Listed here are the mean nearest-neighbour distance and formation energy of 19 crystals that contain niobium, as obtained from r2SCAN calculations run in VASP. Mind that the mean atomic mass is not calculated here. It is fixed by the chemical formula.

| crystal | structure | mean nearest-neighbour distance (Å) | mean atomic mass (u) | formation energy (eV/atom) |
|---|---|---|---|---|
| TaNb2W3 | C2/m | 2.7522 | 153.0 | -0.07 |
| Hf5NbB4 | P4/m | 2.2744 | 102.9 | -0.54 |
| ZrHf4NbN6 | P3m1 | 2.2363 | 81.8 | -1.86 |
| Nb4CoP | P4/mcc | 2.5533 | 76.9 | -0.46 |
| Nb3Cu4 | I4/mmm | 2.6189 | 76.1 | 0.16 |
| LaNbPb2O6 | P4/mmm | 2.2510 | 74.2 | -2.12 |
| Nb2Mo2Se3S3 | Pm | 2.4609 | 71.1 | -0.91 |
| NbInC2 | P6_3mc | 2.0575 | 57.9 | 0.33 |
| Nb3AlC2 | P6_3/mmc | 2.3055 | 55.0 | -0.69 |
| NbP2 | C2/m | 2.4576 | 51.6 | -0.77 |
| RbNb4O5F | P4/mmm | 2.1784 | 50.6 | -2.59 |
| LaScTaNbO8 | I-4 | 1.9583 | 48.8 | -3.42 |
| Zr2NbAl9 | C2/m | 2.7379 | 43.2 | -0.49 |
| Nb3RuO8 | R-3 | 2.0523 | 42.3 | -2.22 |
| NbVC2 | R-3m | 2.1428 | 42.0 | -0.60 |
| K2NbSbO6 | Amm2 | 2.1191 | 38.9 | -2.30 |
| CaNbNO2 | P4mm | 2.0060 | 35.8 | -2.54 |
| Li4TaNb3O12 | R3 | 1.9199 | 34.0 | -2.89 |
| LiNbO3 | C2/c | 1.9363 | 29.6 | -2.80 |

In most cases, the crystals with a higher formation energy are also those with a larger mean nearest-neighbour distance. One exception is NbInC2. Its formation energy is higher than that of Nb2Mo2Se3S3 (0.33 eV/atom against -0.91 eV/atom), and still its mean nearest-neighbour distance, at 2.0575 Å, is smaller than that of Nb2Mo2Se3S3, at 2.4609 Å. The largest mean nearest-neighbour distance in the table belongs to TaNb2W3, at 2.7522 Å. The smallest belongs to Li4TaNb3O12, at 1.9199 Å.